The following table gives the mean nearest-neighbour distance and density of states near the Fermi level for 10 films with (001) faces. These values come from r2SCAN calculations carried out in GPAW.

| crystal | crystal structure | film | mean nearest-neighbour distance (Å) | DOS within 0.2 eV of the Fermi level (states/eV per atom) |
|---|---|---|---|---|
| Cu(001) | fcc | 9.1 Å | 2.508 | 0.266 |
| Au(001) | fcc | 6.2 Å | 2.908 | 0.283 |
| In(001) | I4/mmm | 13.6 Å | 3.289 | 0.403 |
| GeC(001) | rock salt | 6.5 Å | 2.142 | 0.421 |
| TaNb2Al9(001) | Immm | 5.7 Å | 2.701 | 0.579 |
| MoB(001) | Cmcm | 6.1 Å | 2.029 | 0.633 |
| Pd4Se(001) | P-42_1c | 8.5 Å | 2.460 | 0.699 |
| Mo(001) | bcc | 11.0 Å | 2.669 | 0.911 |
| Pt(001) | fcc | 9.8 Å | 2.764 | 1.686 |
| La(001) | fcc | 5.1 Å | 3.631 | 2.361 |

In this table, the density of states near the Fermi level and the mean nearest-neighbour distance vary largely independently of each other. The highest density of states near the Fermi level in the set belongs to La(001), at 2.361 states/eV per atom, while Cu(001) has the lowest density of states near the Fermi level, at 0.266 states/eV per atom.